I ran PET-OMat-S calculations in UPET 0.3.1 for 15 crystals of two elements, and the table collects the resulting elastic constant C12 and mean nearest-neighbour distance.

```
crystal   structure  C12 (GPa)  mean nearest-neighbour distance (Å)
LiBi         P4/mmm         32                               3.2077
Ta3Al5       P4/mmm        143                               2.7748
RuW          P4/mmm        135                               2.7507
PdRh3    Cu3Au type        172                               2.7267
CoMo3        P4/mmm        139                               2.6710
NiRu7         Im-3m        335                               2.6218
W5Ge3      P6_3/mcm        198                               2.5858
WSi2         P6_422         84                               2.5776
NiPd          P-3m1        150                               2.5306
Ni2Pd        I4/mmm        116                               2.5103
MnAl2        P4/mmm          4                               2.5066
AlFe3         Fm-3m        125                               2.4802
CoCu5          R-3m         98                               2.3758
MnCo2        I4/mcm        193                               2.2381
Hf3N4         Fd-3m        175                               2.1163
```

I could not see any consistent connection between the mean nearest-neighbour distances and the elastic constants C12 in this set.